**A comparison of band gaps among crystals of space group Cc**

Here we give the band gaps for 10 crystals of space group Cc. These are calculated values, obtained with LDA in GPAW. Before these calculations, all structures were relaxed with a different method, PBEsol. Mean atomic masses were not computed in this study but derived from the formulas.

| crystal | mean atomic mass (u) | band gap (eV) |
|---|---|---|
| SiO2 | 20 | 6.30 |
| SiGeN2O | 29 | 3.83 |
| HfSi2N4 | 42 | 1.85 |
| AlGa2P3 | 43 | 1.56 |
| AlGaSbN3 | 43 | 1.40 |
| AlGaPbO4 | 53 | 3.67 |
| BiSbS3 | 85 | 0.44 |
| InSbSe3 | 95 | 0.62 |
| BiSbSe3 | 114 | 0.22 |
| BiSbTe3 | 143 | 0.00 |

In this set, a higher mean atomic mass generally comes with a smaller band gap, although the relation is not strict. Compare AlGaPbO4 and AlGa2P3. The mean atomic mass of AlGaPbO4 (53 u) is higher than that of AlGa2P3 (43 u), but the band gap of AlGaPbO4 (3.67 eV) is larger than that of AlGa2P3 (1.56 eV). Replacing one element by the member below it in the same group lowers the band gap at every step: BiSbS3 0.44 eV, BiSbSe3 0.22 eV, BiSbTe3 0.00 eV. Among the crystals that contain oxygen, 3 in number, the mean band gap is 4.60 eV, against 0.87 eV among the others.